The table below lists the ionisation energy, minimum direct gap and electron affinity of 9 films with (11-20) faces, all calculated with PBEsol in Quantum ESPRESSO 7.5. Before these calculations, the structures were relaxed with a different method, PBE.

| crystal | crystal structure | film | ionisation energy (eV) | minimum direct gap (eV) | electron affinity (eV) |
|---|---|---|---|---|---|
| In2CS(11-20) | R3m | 7.7 Å | 4.978 | 0.6 | 4.44 |
| GeTe(11-20) | R3m | 4.2 Å | 4.666 | 0.8 | 4.15 |
| Al2PN(11-20) | P3m1 | 8.7 Å | 5.085 | 1.0 | 4.04 |
| AlBN2(11-20) | R3m | 4.3 Å | 4.827 | 0.9 | 4.01 |
| Li2ZnCdP2(11-20) | R3m | 8.4 Å | 4.239 | 1.0 | 3.20 |
| Sr2SO(11-20) | R-3m | 5.9 Å | 3.883 | 1.5 | 2.40 |
| Na2BrCl(11-20) | R-3m | 10.4 Å | 6.042 | 3.8 | 2.24 |
| Li3LaSeC(11-20) | P3m1 | 10.1 Å | 2.961 | 1.2 | 1.97 |
| BaSrF4(11-20) | R-3m | 6.4 Å | 6.211 | 5.3 | 0.95 |

BaSrF4(11-20) has the largest minimum direct gap here, 5.3 eV, while In2CS(11-20) has the smallest minimum direct gap, 0.6 eV. On the whole, the minimum direct gap goes down as the electron affinity goes up: where the electron affinity is larger, the minimum direct gap tends to be smaller. Not every pair fits. Al2PN(11-20) has an electron affinity of 4.04 eV and AlBN2(11-20) one of 4.01 eV, so the electron affinity of Al2PN(11-20) is larger, but the minimum direct gap of Al2PN(11-20) is larger: 1.0 eV, compared with 0.9 eV for AlBN2(11-20).